Calculated mean nearest-neighbour distance, layer spacing and band gap of sheets that contain tin

Here 9 sheets that contain tin are compared by their mean nearest-neighbour distance, layer spacing and band gap, each value calculated with PBE+D3 as implemented in CP2K.

```
crystal      form  mean nearest-neighbour distance (Å)  layer spacing (Å)  band gap (eV)
SnSe2    3 layers                                2.756              6.162          0.638
Sn2Se3S  2 layers                                2.697              6.068          0.686
SnSeS    3 layers                                2.667              6.049          0.725
ZnSnBr6  3 layers                                2.647              6.274          1.655
SnS2     3 layers                                2.611              5.811          1.320
BaSnF4   2 layers                                2.370             10.817          3.538
SnO      2 layers                                2.270              4.884          1.170
ZnSn3O4  2 layers                                2.133              4.795          1.490
CuSnO2   2 layers                                2.045              4.355          0.000
```

If the rows are compared pairwise, the one with the larger mean nearest-neighbour distance usually also has the larger layer spacing. Sn2Se3S runs against this trend. Its mean nearest-neighbour distance is larger than that of BaSnF4 (2.697 Å against 2.370 Å), yet its layer spacing is smaller (6.068 Å against 10.817 Å). Averaged over the 3 crystals that contain oxygen, the layer spacing comes to 4.678 Å, compared with 6.864 Å for the rest. The layer spacing ranges from 4.355 Å for CuSnO2 up to 10.817 Å for BaSnF4.